## Calculated maximum gap near the Fermi level and substitution energy of point defects in crystals that contain silicon

For 14 point defects in crystals that contain silicon I calculated the maximum gap near the Fermi level and substitution energy with PBEsol, using VASP, and the following table sets out the results.

```
crystal     crystal structure                                                                 defect  max. gap near the Fermi level (eV)  substitution energy (eV)
SiPbC2                  P-4m2                                             Sb-doped, cell of 32 atoms                                0.95                     −0.07
Si13Ge3                    Cm                                              P-doped, cell of 32 atoms                                0.23                      0.14
SiGe2                    C2/m    Al-doped, +0.5% biaxial strain in the (001) plane, cell of 36 atoms                                0.36                      0.35
SiGe                    I-4m2                                             Ga-doped, cell of 30 atoms                                0.33                      0.39
Si2Ge                   P-3m1     Ga-doped, +1% biaxial strain in the (0001) plane, cell of 24 atoms                                0.35                      0.47
Si4Ge                    R-3m                                             Bi-doped, cell of 30 atoms                                0.32                      1.62
CdSiP2                  I-42d                                             Zn-doped, cell of 32 atoms                                1.29                      1.77
HfSiC2                 Cmc2_1  Sb-doped, +1.5% biaxial strain in the (10-10) plane, cell of 32 atoms                                0.85                      2.30
Si3Sn2C5                  R3m                                              B-doped, cell of 30 atoms                                0.84                      2.62
TiSi5N8                    Pm                                              C-doped, cell of 28 atoms                                1.35                      4.10
SiC                  wurtzite                                             In-doped, cell of 36 atoms                                2.03                      4.29
ZrHfSi2O8                 I-4                                              N-doped, cell of 24 atoms                                2.85                      4.97
TiSiGeSnO8               Imm2                                              P-doped, cell of 36 atoms                                0.57                      6.22
Al2SiO5                  Pnma                                              P-doped, cell of 32 atoms                                2.19                      8.40
```

Where the maximum gap near the Fermi level is larger, the substitution energy is mostly higher as well. Compare Sb-doped SiPbC2 and Bi-doped Si4Ge. The maximum gap near the Fermi level is 0.95 eV for Sb-doped SiPbC2 and 0.32 eV for Bi-doped Si4Ge, the substitution energy −0.07 eV and 1.62 eV. Here the crystal with the larger maximum gap near the Fermi level has the lower substitution energy, contrary to the trend. Likewise, Zn-doped CdSiP2 has a larger maximum gap near the Fermi level than P-doped TiSiGeSnO8, at 1.29 eV compared with 0.57 eV, while its substitution energy, 1.77 eV, is lower than that of P-doped TiSiGeSnO8, which is 6.22 eV. I find the largest maximum gap near the Fermi level for N-doped ZrHfSi2O8, at 2.85 eV, and the smallest for P-doped Si13Ge3, at 0.23 eV. Splitting the table into the 6 crystals that contain germanium and the rest, I find mean values of maximum gap near the Fermi level of 0.36 eV and 1.54 eV.

The defect energies refer to neutral defects, with atoms taken from or given to the pure elements.